The table below listed the outward shift of the neighbours, defect formation energy and maximum shift of a host atom of 6 bismuth vacancies, all calculated with PBE in GPAW.

\begin{tabular}{lrrrrr}
\hline
crystal & crystal structure & defect & mean outward shift of neighbours (Å) & defect formation energy (eV) & max. shift of a host atom (Å) \\
\hline
Bi2SeO2 & I4/mmm & Bi vacancy, cell of 24 atoms & 0.179 & 4.0 & 0.180 \\
Sc2GaBi3 & P-6m2 & Bi vacancy (6-fold site), cell of 23 atoms & 0.142 & 2.4 & 0.144 \\
GaInBiAs & R3m & Bi vacancy, cell of 27 atoms & -0.306 & 2.0 & 0.629 \\
GeBi2Te2Se2 & – & Bi vacancy (next to 3 Se and 3 Te), sheet, cell of 27 atoms & -0.001 & 1.4 & 0.599 \\
Li3Bi & Fm-3m & Bi vacancy, cell of 31 atoms & -0.091 & 0.8 & 0.185 \\
Rb3Bi & P6\_3/mmc & Bi vacancy, cell of 23 atoms & 0.142 & 0.6 & 0.430 \\
\hline
\end{tabular}

Reading down the column, we found the largest outward shift of the neighbours for the Bi vacancy in Bi2SeO2 (0.179 Å) and the smallest outward shift of the neighbours for the Bi vacancy in GaInBiAs (-0.306 Å). As a rule, though not without exceptions, the crystals with the larger maximum shift of a host atom were those with the smaller outward shift of the neighbours. This did not hold for the Bi vacancy in Bi2SeO2 and the Bi vacancy in Sc2GaBi3. Although the maximum shift of a host atom was larger for the Bi vacancy in Bi2SeO2 (0.180 Å) than for the Bi vacancy in Sc2GaBi3 (0.144 Å), the outward shift of the neighbours of the Bi vacancy in Bi2SeO2 (0.179 Å) was larger than that of the Bi vacancy in Sc2GaBi3 (0.142 Å).